**Computed minimum direct gap and surface energy relative to the bulk and H2, films that contain silicon**

Given: the minimum direct gap and surface energy relative to the bulk and H2 of 8 films that contain silicon, as calculated with PBE in the unnamed code.

```json
[
  {"crystal": "Si3Ge(11-20)", "crystal structure": "P3m1", "film": "3.9 Å, H-capped", "minimum direct gap (eV)": 3.147, "surface energy against bulk and H2 (J/m²)": 0.17},
  {"crystal": "Si2Sn(11-20)", "crystal structure": "P3m1", "film": "4.1 Å, H-capped", "minimum direct gap (eV)": 2.011, "surface energy against bulk and H2 (J/m²)": 0.16},
  {"crystal": "SiGe6(001)", "crystal structure": "C2/m", "film": "9.2 Å, H-capped", "minimum direct gap (eV)": 1.027, "surface energy against bulk and H2 (J/m²)": 0.27},
  {"crystal": "SiC(10-10)", "crystal structure": "P6_3mc", "film": "10.7 Å, H-capped", "minimum direct gap (eV)": 2.568, "surface energy against bulk and H2 (J/m²)": -0.07},
  {"crystal": "Si3Sn(11-20)", "crystal structure": "R3m", "film": "6.1 Å, H-capped", "minimum direct gap (eV)": 1.461, "surface energy against bulk and H2 (J/m²)": 0.11},
  {"crystal": "SiGe4Sn(11-20)", "crystal structure": "P3m1", "film": "4.1 Å, H-capped", "minimum direct gap (eV)": 2.005, "surface energy against bulk and H2 (J/m²)": 0.25},
  {"crystal": "SiGeSn(010)", "crystal structure": "Cm", "film": "6.3 Å, H-capped", "minimum direct gap (eV)": 1.515, "surface energy against bulk and H2 (J/m²)": 0.28},
  {"crystal": "SiGe(10-10)", "crystal structure": "R-3m", "film": "3.4 Å, H-capped", "minimum direct gap (eV)": 2.262, "surface energy against bulk and H2 (J/m²)": 0.31}
]
```

The surface energy relative to the bulk and H2 gives no clear guide to the minimum direct gap here.